Table of volume per atom and density, crystals that contain germanium

For 13 crystals that contain germanium, the volume per atom and density were calculated in SevenNet with SevenNet-0. The results are tabulated here.

```
crystal            volume per atom (Å³)  density (g/cm³)
SiGeN2O (P1)                       13.3             3.61
SiGeSn2 (R3m)                      28.7             4.89
Cr2MoGe6 (C222)                    15.0             7.80
NbGeSb (P4/nmm)                    19.5             8.17
HfTiCu2Ge2 (I4mm)                  15.7             8.77
Si4GeSnO12 (C222)                  15.7             2.91
Hg2GeSe4 (I-4)                     28.7             6.53
SiGe (Cm)                          21.9             3.83
BaNi2GeAs (C2/m)                   20.3             6.58
LaMn2Ge2 (I4/mmm)                  18.3             7.14
Si2GeC (P6_3mc)                    14.8             3.94
HfGe2 (Cmcm)                       18.2             9.86
SiGe2SnO8 (Pmmm)                   10.1             5.77
```

No clear relation between the density and the volume per atom is seen in this table. Relation used: density = mean atomic mass / volume per atom. For u and Å³, the factor 1.6605 converts the result to g/cm³. Although Hg2GeSe4 and BaNi2GeAs are close in density (6.53 g/cm³ and 6.58 g/cm³), the volume per atom of Hg2GeSe4 is 28.7 Å³ and that of BaNi2GeAs is 20.3 Å³.